### Sheets that contain chlorine and their calculated mean nearest-neighbour distance and work function

The table below lists the mean nearest-neighbour distance and work function of 11 sheets that contain chlorine, all calculated with rev-vdW-DF2 in VASP.

| crystal | form | mean nearest-neighbour distance (Å) | work function (eV) |
|---|---|---|---|
| CuCl2 | 2 layers | 2.29 | 6.720 |
| FeClO | single layer | 2.05 | 6.581 |
| CoSnCl6 | single layer | 2.42 | 6.524 |
| FeRuCl6 | single layer | 2.35 | 6.386 |
| FeCuCl4 | single layer | 2.39 | 6.381 |
| VCrCl6 | 2 layers | 2.35 | 6.051 |
| FeNiCl4 | single layer | 2.41 | 5.863 |
| CdFeCl4 | single layer | 2.51 | 5.722 |
| FeCl2 | parallel, Cl over Fe | 2.45 | 5.691 |
| YCl | 3 layers | 2.76 | 4.970 |
| NbBiCl | 2 layers | 2.71 | 4.066 |

At one end of the range stands YCl, whose mean nearest-neighbour distance of 2.76 Å is the largest in the table, and at the other end FeClO, with 2.05 Å. There is a general tendency for the mean nearest-neighbour distance to be smaller in crystals whose work function is larger. This is not without exceptions. CoSnCl6, whose work function of 6.524 eV is larger than that of VCrCl6 (6.051 eV), has a mean nearest-neighbour distance of 2.42 Å, which is larger than the 2.35 Å of VCrCl6.